The table lists the minimum optical phonon frequency, density and mean nearest-neighbour distance of 9 crystals of two elements, as calculated at the HSE06 level with the unnamed plane-wave code.

| crystal | structure | min. optical phonon at Γ (cm⁻¹) | density (g/cm³) | mean nearest-neighbour distance (Å) |
|---|---|---|---|---|
| Si3Sb4 | P6_3/m | -136 | 4.25 | 2.612 |
| ZnTe | P6_422 | 51 | 6.13 | 2.698 |
| VS2 | rutile | 53 | 3.77 | 2.264 |
| HfS2 | Pca2_1 | 72 | 6.80 | 2.530 |
| Al7Ru | Cmmm | 120 | 4.00 | 2.723 |
| TiCu | P4/nmm | 183 | 6.49 | 2.594 |
| NbN | NiAs type | 185 | 8.49 | 2.196 |
| V2Ga | I4/mmm | 209 | 6.97 | 2.546 |
| NbC | WC type | 485 | 7.64 | 2.260 |

Where the density is higher, the minimum optical phonon frequency is mostly higher too. A departure from this tendency is seen for Si3Sb4 and VS2. Although the density of Si3Sb4 (4.25 g/cm³) is higher than that of VS2 (3.77 g/cm³), its minimum optical phonon frequency is lower, at -136 cm⁻¹ against 53 cm⁻¹. Among the crystals listed, the density is highest for NbN, at 8.49 g/cm³, and lowest for VS2, at 3.77 g/cm³. For the tabulated phonon frequencies, a negative sign marks an imaginary value. A structure that shows one or more such values is not stable in its present form.